### Computed minimum direct gap and energy above the bulk for sheets that contain aluminium

We calculated the minimum direct gap and energy above the bulk of 11 sheets that contain aluminium. The method was r2SCAN+D3(BJ), and the runs were done in VASP.

```
crystal              form  minimum direct gap (eV)  energy above the bulk (J/m²)
AlCl3        single layer                    6.347                         0.189
MgAl2H8          2 layers                    5.608                         0.405
AlHO2            2 layers                    5.168                         1.091
ScAlCl6          2 layers                    4.342                         0.192
AlSe         single layer                    3.037                         0.224
AlIn2Se3     single layer                    2.551                         0.246
AlTe             2 layers                    2.151                         0.237
Mg2Al2Se5        2 layers                    1.949                         0.253
AlIn3Se4         4 layers                    1.918                         0.374
Al8Te2Se3S3  single layer                    1.704                         0.236
ScAlSe3      single layer                    1.590                         0.396
```

In the table, AlHO2 has the highest energy above the bulk. That value is 1.091 J/m². At the other end sits AlCl3, with 0.189 J/m². Sorting by minimum direct gap does not sort the energy above the bulk. The two look unrelated in this set of crystals.